## Band gap and effective hole mass of crystals that contain zirconium

This table gives calculated band gap and effective hole mass of 7 crystals that contain zirconium. The calculations were done with WC in FLEUR MaX-R8.1. The crystal structures had been relaxed with r2SCAN before these calculations.

```
crystal	structure	band gap (eV)	hole mass (mₑ)
Zr2As2S	P-3m1	0.4	0.3
ZrSnO3	P4mm	1.3	0.5
ZrTiSn2O6	Fm-3m	1.7	0.4
ZrTiPb2O6	Fm-3m	2.3	0.4
CaZr2PbO6	Cmmm	2.9	0.5
BaCaZr2O6	Cmmm	3.1	1.3
SrZr2PbO6	Amm2	3.5	1.5
```

SrZr2PbO6 and Zr2As2S mark the two ends of the range in effective hole mass, with 1.5 mₑ and 0.3 mₑ. Most crystals with a larger band gap also have a larger effective hole mass, with some exceptions. Compare ZrTiPb2O6 and ZrSnO3. With 2.3 eV, the band gap of ZrTiPb2O6 is larger than the 1.3 eV of ZrSnO3, yet its effective hole mass, 0.4 mₑ, is smaller than 0.5 mₑ.